# Computed mean nearest-neighbour distance and density for crystals that contain arsenic

Listed below are the mean nearest-neighbour distance and density of 11 crystals that contain arsenic, as calculated with PET-MAD-S 1.6+D3(BJ) using UPET 0.3.1.

```
crystal            mean nearest-neighbour distance (Å)  density (g/cm³)
AsF5 (P6_3/mmc)                                 1.6927             3.39
CsAs4F13 (I-4)                                  1.8655             3.83
BAs (zinc blende)                               2.0625             5.27
Al4AsP3 (Amm2)                                  2.3706             2.75
Al2GaAs2P (Imm2)                                2.3884             3.88
GaAlAs2 (Pmn2_1)                                2.4429             4.54
Ga2InAs3 (Imm2)                                 2.4697             5.48
AlInAs2 (P-4m2)                                 2.5017             4.82
AlIn2As3 (P3m1)                                 2.5310             5.10
AlIn2SbAs2 (Imm2)                               2.5879             5.19
In5As4P (I-4)                                   2.5884             5.48
```

The densities and mean nearest-neighbour distances in the table are broadly correlated: crystals with a higher density mostly show a larger mean nearest-neighbour distance. One deviation from the trend is found when BAs is compared with GaAlAs2: with a higher density (5.27 g/cm³ against 4.54 g/cm³), BAs nevertheless has a mean nearest-neighbour distance that is smaller (2.0625 Å against 2.4429 Å).